## Computed defect formation energy, maximum shift of a host atom and outward shift of the neighbours of selected point defects in crystals that contain sulfur

The following entries cover 10 point defects in crystals that contain sulfur. Their defect formation energy, maximum shift of a host atom and outward shift of the neighbours are calculated values, obtained with PBE+D3(BJ) in GPAW 26.7.0.

```
crystal    crystal structure                                                     defect  defect formation energy (eV)  max. shift of a host atom (Å)  mean outward shift of neighbours (Å)
HfSeS                     Cm        Hf vacancy (next to 3 S and 3 Se), cell of 26 atoms                         6.378                           2.03                                  -0.3
W2SeS3                 P-3m1                               Se vacancy, cell of 35 atoms                         2.724                           0.07                                  -0.1
Ga4TeSe2S               P3m1                        Se-on-Te antisite, cell of 32 atoms                        -0.738                           0.05                                   0.0
TaWSe2S2                P3m1                         Ta-on-W antisite, cell of 24 atoms                        -0.749                           0.04                                   0.0
HfSnSe2S2               P3m1                        Sn-on-Hf antisite, cell of 24 atoms                         3.608                           0.15                                   0.0
Nb2Se3S                 P3m1        Nb vacancy (next to 3 S and 3 Se), cell of 23 atoms                         4.874                           0.19                                   0.1
Mo2TeS3                 P3m1  S-on-Mo antisite (next to 3 S and 3 Te), cell of 24 atoms                         4.096                           0.12                                   0.1
BiSbS3                    Cm                 Sb vacancy (5-fold site), cell of 29 atoms                         1.732                           0.74                                   0.1
WMoSe2S2                P3m1           Se-on-W antisite (next to 6 S), cell of 36 atoms                         5.529                           0.17                                   0.1
Al2SeS                 P-6m2                         Al-on-S antisite, cell of 32 atoms                         4.774                           0.42                                   0.4
```

As a rule, though not without exceptions, the crystals whose defect formation energy is higher also have the larger maximum shift of a host atom. One exception is the S-on-Mo antisite in Mo2TeS3: its defect formation energy of 4.096 eV is higher than the 1.732 eV of the Sb vacancy in BiSbS3, but its maximum shift of a host atom, 0.12 Å, is smaller than that of the Sb vacancy in BiSbS3, 0.74 Å. At one end of the range stands the Hf vacancy in HfSeS, with a defect formation energy of 6.378 eV. At the other stands the Ta-on-W antisite in TaWSe2S2, with -0.749 eV. The defects considered carry no charge, and their energies assume atoms are exchanged with the pure elements.